Using VASP with PBE, volume per atom and maximum atomic spin moment were calculated for 9 crystals that contain iron. The table gives the results. No calculation lies behind the mean atomic mass. It is fixed by the composition in the formula.

| crystal | volume per atom (Å³) | mean atomic mass (u) | max. spin moment of an atom (μB) |
|---|---|---|---|
| GaFe3O6 (R3) | 10.16 | 33.3 | 3.8 |
| Lu12Al2FeNi2 (I4/mmm) | 23.96 | 136.9 | 0.0 |
| Ca7Fe4Ge13 (P4/m) | 19.74 | 60.3 | 1.3 |
| MgCr4FeO8 (Imm2) | 10.55 | 29.7 | 3.4 |
| MnFeO2 (I4_1/amd) | 10.40 | 35.7 | 4.2 |
| LaFeSn2 (Cmcm) | 24.32 | 108.0 | 2.1 |
| NbFeP (Pnma) | 12.86 | 59.9 | 0.0 |
| Fe2PCl (P-4m2) | 15.13 | 44.5 | 2.1 |
| Ti4Fe4Ge5Sn2 (Fmm2) | 15.50 | 67.7 | 1.7 |

A higher mean atomic mass tends to come with a smaller maximum atomic spin moment in this set. LaFeSn2 and NbFeP go against this: LaFeSn2 has the higher mean atomic mass (108.0 u against 59.9 u), yet its maximum atomic spin moment is larger, 2.1 μB against 0.0 μB. Mean maximum atomic spin moment: 3.8 μB for the 3 crystals that contain oxygen, 1.2 μB for all others.